The table lists maximum atomic spin moment, volume per atom and formation energy for 9 crystals of space group Pmc2_1 that contain oxygen. All values were calculated with PBE+U in VASP.

| crystal | max. spin moment of an atom (μB) | volume per atom (Å³) | formation energy (eV/atom) |
|---|---|---|---|
| RbTa2CrO7 | 3.01 | 14.12 | -2.86 |
| NaVSnO4 | 1.88 | 12.18 | -2.22 |
| LaYFe2O6 | 4.21 | 12.04 | -2.87 |
| LaYNi2O6 | 1.42 | 11.44 | -2.49 |
| Ti2MnCdO6 | 4.62 | 11.08 | -2.77 |
| Mg3FeSi2O8 | 3.76 | 10.87 | -3.00 |
| Ti2CdCoO6 | 2.72 | 10.84 | -2.58 |
| LiNiPtO4 | 1.69 | 10.47 | -1.34 |
| Mg3MnB2O8 | 3.28 | 9.72 | -2.79 |

Crystals with a larger maximum atomic spin moment mostly have a lower formation energy. Ti2MnCdO6 and RbTa2CrO7 go against this tendency. Ti2MnCdO6 has the larger maximum atomic spin moment of the two (4.62 μB against 3.01 μB). Yet its formation energy is higher: -2.77 eV/atom against -2.86 eV/atom. Of all crystals listed, LiNiPtO4 has the highest formation energy (-1.34 eV/atom) and Mg3FeSi2O8 the lowest (-3.00 eV/atom).

Whether every crystal here can be made is not shown by these calculations. Some are known only on paper.